Logged here are 15 crystals of three elements with their densities of states near the Fermi level, computed at the PBE level using FLEUR MaX-R8.1. The column of mean atomic mass comes from the chemical formula, not from the calculations.

```
crystal                    mean atomic mass (u)  DOS within 0.2 eV of the Fermi level (states/eV per atom)
InAgSn (half-Heusler)                    113.80                                                        0.3
Pr3ZnC (Pm-3m)                           100.02                                                        5.6
MnFeSn4 (I422)                            97.60                                                        0.6
Hf4C3N (Pm-3m)                            95.50                                                        0.2
Ta3NbC4 (Pmm2)                            85.47                                                        0.8
ZrHf3N4 (Cmmm)                            85.34                                                        0.3
Ni3PtGe4 (Pm)                             82.71                                                        0.3
BaTaO3 (cubic perovskite)                 73.26                                                        0.2
MnNi2Sn (Heusler)                         72.76                                                        0.7
VNi2Sn (Heusler)                          71.76                                                        1.3
LaNi2P2 (I4/mmm)                          63.65                                                        0.4
Fe3Co2Ni (Cmmm)                           57.35                                                        1.0
ZrNb4N5 (Immm)                            53.29                                                        0.4
MgMnGe (P4/nmm)                           50.62                                                        0.6
Na4PtO4 (I4/m)                            39.00                                                        1.1
```

Of the crystals listed, 3 contain carbon. Their mean density of states near the Fermi level is 2.2 states/eV per atom, whilst the others come to 0.6 states/eV per atom. As far as this table goes, knowing the density of states near the Fermi level of a crystal tells one little about its mean atomic mass.